### Computed mean nearest-neighbour distance and density across crystals of space group I4/mmm

Here are calculated values for 10 crystals of space group I4/mmm, covering mean nearest-neighbour distance and density, obtained with TPSS using VASP 6.6.1. The mean atomic mass given in the table is derived from the formula alone.

<table>
<tr><th>crystal</th><th>mean atomic mass (u)</th><th>mean nearest-neighbour distance (Å)</th><th>density (g/cm³)</th></tr>
<tr><td>Au</td><td>196.97</td><td>2.857</td><td>18.58</td></tr>
<tr><td>Pb3SeS2</td><td>127.45</td><td>2.981</td><td>7.67</td></tr>
<tr><td>Zr2Cd</td><td>98.29</td><td>3.069</td><td>7.45</td></tr>
<tr><td>Sn</td><td>118.71</td><td>3.285</td><td>7.32</td></tr>
<tr><td>CaFe2As2</td><td>60.32</td><td>2.464</td><td>6.18</td></tr>
<tr><td>Sn3SeS2</td><td>83.20</td><td>2.896</td><td>5.42</td></tr>
<tr><td>Al2GaN3</td><td>27.62</td><td>2.035</td><td>5.21</td></tr>
<tr><td>Sc2GaN3</td><td>33.61</td><td>2.170</td><td>5.08</td></tr>
<tr><td>Ge3SeS2</td><td>60.16</td><td>2.693</td><td>4.79</td></tr>
<tr><td>Cs2PdI2Br4</td><td>105.07</td><td>2.875</td><td>4.57</td></tr>
</table>

Sn has the largest mean nearest-neighbour distance in the table at 3.285 Å, while Al2GaN3 has the smallest at 2.035 Å. On the whole, a larger mean nearest-neighbour distance goes along with a higher mean atomic mass in this set.

One pair that goes against the trend is Zr2Cd and Au. The mean nearest-neighbour distance is 3.069 Å for Zr2Cd and 2.857 Å for Au, while the mean atomic mass is 98.29 u and 196.97 u, so the mean atomic mass of Zr2Cd is lower despite its larger mean nearest-neighbour distance. Au and Sn3SeS2 have nearly the same mean nearest-neighbour distance (2.857 Å and 2.896 Å), yet their mean atomic mass differs clearly, at 196.97 u and 83.20 u. For Ge3SeS2 2.693 Å, Sn3SeS2 2.896 Å, Pb3SeS2 2.981 Å the mean nearest-neighbour distance goes up with each step down the group.